## Shear modulus and lattice parameter a for crystals with the Heusler structure

We calculated the shear modulus and lattice parameter a of 11 crystals with the Heusler structure with MACE-MPA-0, using MACE 0.3.16, and the results are listed below.

```
crystal,shear modulus (GPa),a (Å)
NaGa2Cd,9.09,7.02
NaLi2Pb,19.70,7.07
MnInNi2,39.77,6.08
ZrAlCu2,58.80,6.24
ZrCu2Ag,37.84,6.36
VMn2Si,104.72,5.68
Li2LaSn,36.60,7.00
TiTaRu2,58.48,6.24
ZrCo2Sn,63.12,6.26
Li2TiAl,52.15,6.16
Al2NiRu,90.52,5.89
```

- Crystals with a larger lattice parameter a tend to have a lower shear modulus, though not in every case.
- Compare ZrCo2Sn with MnInNi2: ZrCo2Sn has a larger lattice parameter a (6.26 Å versus 6.08 Å), and still its shear modulus of 63.12 GPa is higher than the 39.77 GPa of MnInNi2.
- The shear modulus ranges from 9.09 GPa for NaGa2Cd up to 104.72 GPa for VMn2Si.